Calculations with PBE in the unnamed code provided the volume per atom and formation energy of 16 crystals of space group R3m, which are presented in the following table. It should be added that the mean atomic mass follows from the formula alone and is not an outcome of the calculations. It is known that PBE slightly overestimates volumes and, accordingly, underestimates densities.

```
crystal      volume per atom (Å³)  mean atomic mass (u)  formation energy (eV/atom)
Si9Ge                      20.741                  32.5                      0.0072
TaNb2MoC3                  12.177                  71.2                     −0.5527
TaNbSiC                    14.225                  78.5                     −0.4288
Zn2Pb2Te3Se                35.921                 125.9                     −0.3639
Mg2ZnCuO4                   9.799                  30.2                     −1.7139
Cu3AgPt                    14.039                  98.7                      0.0094
ZnPbTe2                    37.881                 131.9                     −0.3058
Sc3AlInN5                  11.194                  34.7                     −1.2301
ZnAlInO4                   11.587                  38.7                     −2.0052
Cd5Te2S3                   29.873                  91.3                     −0.5321
HfNb2VC4                   11.014                  57.9                     −0.6419
Al2In3As5                  27.009                  77.3                     −0.3127
Zn2Hg2SeS3                 24.239                  88.4                     −0.4439
ZnNiIN                     17.781                  66.2                      0.4537
Nb4MoCN4                   10.801                  53.6                     −0.7189
YSc2Ga2N5                  11.416                  38.8                     −1.0115
```

The highest formation energy in the table belongs to ZnNiIN, with 0.4537 eV/atom. At the other end of the range lies ZnAlInO4, with −2.0052 eV/atom. Crystals with a higher formation energy tend to have a larger volume per atom as well, although the trend is not without exceptions. One departure from the trend concerns Cu3AgPt and Cd5Te2S3. With 0.0094 eV/atom against −0.5321 eV/atom, Cu3AgPt has the higher formation energy, but its volume per atom (14.039 Å³) is smaller than that of Cd5Te2S3 (29.873 Å³). Taking separately the 3 crystals that contain indium, one finds a mean formation energy of −1.1827 eV/atom for them and of −0.4802 eV/atom for the rest.